**The band gaps of crystals that contain silver from calculations**

For 9 crystals that contain silver, we compute the band gaps with G0W0@HSE06, using VASP 6.6.1, and collect the results in the table below. For the geometry, we rely on a prior relaxation with HSE06. We do not calculate the mean atomic mass. We take it from the formula of each crystal.

```
crystal       structure  band gap (eV)  mean atomic mass (u)
CaAg2S2           P-3m1            2.1                    64
Cd2Ag4GeSnS8         Pm            1.8                    69
CdAg2SnS4        Pmn2_1            1.6                    72
InAgSe2           I-42d            1.0                    95
In2Ag2TeSe3          C2            1.0                   101
AlCdAgTe3            Cm            1.6                   105
CdAg2SnTe3S          P1            0.9                   108
CdAg2SnTe3S          Cc            0.6                   108
AgInTe2           I-42d            1.1                   119
```

Of all the crystals here, CaAg2S2 shows the largest band gap, at 2.1 eV, while CdAg2SnTe3S (Cc) shows the smallest band gap, at 0.6 eV. Crystals with a higher mean atomic mass tend to have a smaller band gap.

The trend breaks for AlCdAgTe3 and InAgSe2. Although the mean atomic mass of AlCdAgTe3 is higher (105 u, compared with 95 u for InAgSe2), the band gap of AlCdAgTe3 is larger (1.6 eV, compared with 1.0 eV). Averaged over the 5 crystals that contain tellurium, the band gap is 1.0 eV. For the remaining crystals, the mean is 1.6 eV.